We calculated the band gap and electronic permittivity of 14 crystals of three elements at the PBEsol level with VASP. The values are listed in the table below. The mean atomic mass is fixed by the chemical formula and is therefore not a result of the calculations.

| crystal | structure | mean atomic mass (u) | band gap (eV) | electronic relative permittivity |
|---|---|---|---|---|
| Tl3SbO3 | R3m | 111.84 | 1.149 | 8.51 |
| NaTlCl2 | P4/mmm | 74.57 | 2.730 | 4.21 |
| Mg3BeTe4 | P-43m | 74.04 | 2.370 | 6.13 |
| MgTa2O6 | C2/m | 53.58 | 4.359 | 4.18 |
| CsNaF2 | P4/mmm | 48.47 | 3.948 | 2.20 |
| ScTaO4 | Pc | 48.32 | 2.941 | 5.62 |
| LiInS2 | I4_1/amd | 46.47 | 0.920 | 7.94 |
| BaMgC4 | Cmmm | 34.95 | 1.583 | 3.65 |
| Sc2ZnO4 | spinel | 31.33 | 2.959 | 4.55 |
| Si3SnO8 | C2 | 27.58 | 3.518 | 2.52 |
| Zn2FeH6 | Fm-3m | 21.41 | 2.032 | 8.54 |
| NaClO3 | P2_13 | 21.29 | 5.623 | 2.43 |
| SiP2O7 | P6_3/m | 20.20 | 6.000 | 2.64 |
| KB3H3 | Fm-3m | 10.65 | 4.881 | 2.95 |

The values of electronic permittivity span the interval between 2.20, for CsNaF2, and 8.54, for Zn2FeH6. The electronic permittivity and the band gap are inversely correlated in this set: a higher electronic permittivity is mostly accompanied by a smaller band gap.

ScTaO4 and BaMgC4 provide a counterexample. The electronic permittivity of ScTaO4 is higher (5.62 against 3.65), but the band gap of ScTaO4 is larger (2.941 eV against 1.583 eV). The 3 crystals that contain sodium have a mean electronic permittivity of 2.95, compared with 5.20 for the remainder.